## Gap between filled and empty levels and defect formation energy of point defects in crystals that contain gallium

For 14 point defects in crystals that contain gallium, gap between filled and empty levels and defect formation energy were calculated with PBE, using VASP. The table gives the results.

| crystal | crystal structure | defect | gap between filled and empty levels (eV) | defect formation energy (eV) |
|---|---|---|---|---|
| ScGaIn2O6 | R3 | Ga-on-In antisite (site 2 of 2), cell of 40 atoms | 2.2 | −0.326 |
| AlGa3P4 | P3m1 | Ga-on-Al antisite, cell of 32 atoms | 1.4 | 0.429 |
| AlGa2As3 | P3m1 | Ga-on-Al antisite, cell of 24 atoms | 0.4 | 0.284 |
| AlGa2In3As3P3 | P31m | P-on-As antisite (next to 1 Al and 3 In), cell of 36 atoms | 0.1 | −0.204 |
| GaInSb2 | P-4m2 | Sb vacancy (next to 4 In), cell of 23 atoms | 0.0 | 1.796 |
| GaInN2 | R3m | In interstitial, cell of 29 atoms | 0.0 | 5.993 |
| Ga2CdTe4 | I-4 | Ga vacancy (site 2 of 2), cell of 34 atoms | 0.0 | 2.274 |
| Al2Ga4InSb7 | Cm | Ga vacancy (site 4 of 4), cell of 27 atoms | 0.0 | 2.149 |
| Al3Ga3SbAs5 | P3m1 | Al vacancy (site 2 of 3), cell of 35 atoms | 0.0 | 3.584 |
| Al2GaInO6 | R3 | Ga interstitial, cell of 41 atoms | 0.0 | 6.847 |
| Ga2In2SbAs3 | Cm | As vacancy (site 3 of 3), cell of 31 atoms | 0.0 | 2.011 |
| Ga3SbAs2 | P3m1 | Sb vacancy, cell of 23 atoms | 0.0 | 2.155 |
| GaInTe2 | – | Ga vacancy (site 2 of 2), sheet, cell of 35 atoms | 0.0 | 1.936 |
| AlGa2InO6 | R3 | Ga vacancy (site 1 of 2), cell of 39 atoms | 0.0 | 8.792 |

As a rule, where the defect formation energy is higher, the gap between filled and empty levels is smaller. The tendency does not always hold. For the Ga-on-Al antisite in AlGa3P4, the defect formation energy is higher than for the P-on-As antisite in AlGa2In3As3P3 (0.429 eV against −0.204 eV), and still its gap between filled and empty levels is larger (1.4 eV against 0.1 eV).

The defect formation energy ranges from −0.326 eV for the Ga-on-In antisite in ScGaIn2O6 to 8.792 eV for the Ga vacancy in AlGa2InO6. Averaged over the 3 crystals that contain oxygen, the defect formation energy comes to 5.104 eV. Over the others it comes to 2.037 eV.

The defects are neutral. Their energies refer to atoms exchanged with the pure elements.